# A table of crystals that contain zinc and their minimum direct gap and Poisson's ratio

GPAW was used to compute the minimum direct gap and Poisson's ratio of 12 crystals that contain zinc with r2SCAN+D3(BJ). The table collects the results. The mean atomic mass is simply worked out from the chemical formula, not from the calculations.

| crystal | structure | mean atomic mass (u) | minimum direct gap (eV) | Poisson's ratio |
|---|---|---|---|---|
| ZnCl2 | P4_2/nmc | 45.43 | 4.51 | 0.2818 |
| LiZnAs | half-Heusler | 49.08 | 1.34 | 0.1934 |
| ZnHgS2 | P6_3mc | 82.52 | 0.89 | 0.3529 |
| Zn2SeS | P-4m2 | 60.45 | 2.26 | 0.3063 |
| ZnHgSe2 | P6_3mc | 105.98 | 0.34 | 0.3508 |
| ZnSe | zinc blende | 72.18 | 1.97 | 0.3041 |
| LiZnP | half-Heusler | 34.43 | 2.30 | 0.1769 |
| ZnCd2Te2S | P3m1 | 96.24 | 0.35 | 0.3671 |
| Zn4TeS3 | P3m1 | 60.66 | 0.84 | 0.3021 |
| ZnS | zinc blende | 48.72 | 2.80 | 0.3071 |
| ZnSe | P4/nmm | 72.18 | 2.07 | 0.2164 |
| ZnCdTe2 | P3m1 | 108.25 | 1.32 | 0.3244 |

In most cases, the crystal with the higher Poisson's ratio also has the higher mean atomic mass. Not every crystal fits. ZnS has a higher Poisson's ratio than ZnSe (P4/nmm), 0.3071 against 0.2164. Yet its mean atomic mass is lower, 48.72 u against 72.18 u. The Poisson's ratio ranges from 0.1769 for LiZnP up to 0.3671 for ZnCd2Te2S.